**Maximum atomic spin moment and band gap of films that contain oxygen**

Here are 12 films that contain oxygen, and for each one we've got the maximum atomic spin moment and band gap, computed with r2SCAN using the unnamed plane-wave code.

```
crystal          crystal structure                     film  max. spin moment of an atom (μB)  band gap (eV)
VO2(101)                  P4_2/mnm                   11.9 Å                              1.21           0.00
Ca3V3Se2O7(100)                  –   8 Å, Se at the surface                              1.42           0.00
Ca3V3S2O7(100)                   –    8 Å, S at the surface                              1.40           0.00
Mg4NiO5(100)                  C2/m                    8.6 Å                              1.62           0.00
MgCuO3(0001)                   R-3                    4.6 Å                              0.53           0.00
CaVO3(100)                    Pnma                   10.6 Å                              1.24           0.00
CrAg2O2(10-10)                   –  10 Å, Ag at the surface                              2.51           0.00
CoCu2O3(100)                     –   8 Å, Co at the surface                              2.57           0.20
Mg4VO5(001)                   I4/m                    4.2 Å                              2.38           0.28
Mg5Ni2O7(110)                    –  10 Å, Ni at the surface                              1.58           0.66
NiMoO4(110)                   Cmcm                   14.1 Å                              1.71           1.17
MgVO3(110)                    Cmcm                    9.3 Å                              0.79           1.37
```

Of all the crystals listed, CoCu2O3(100) comes out with the largest maximum atomic spin moment, 2.57 μB, while MgCuO3(0001) has the smallest, 0.53 μB. There's no obvious trend connecting maximum atomic spin moment with band gap in these data.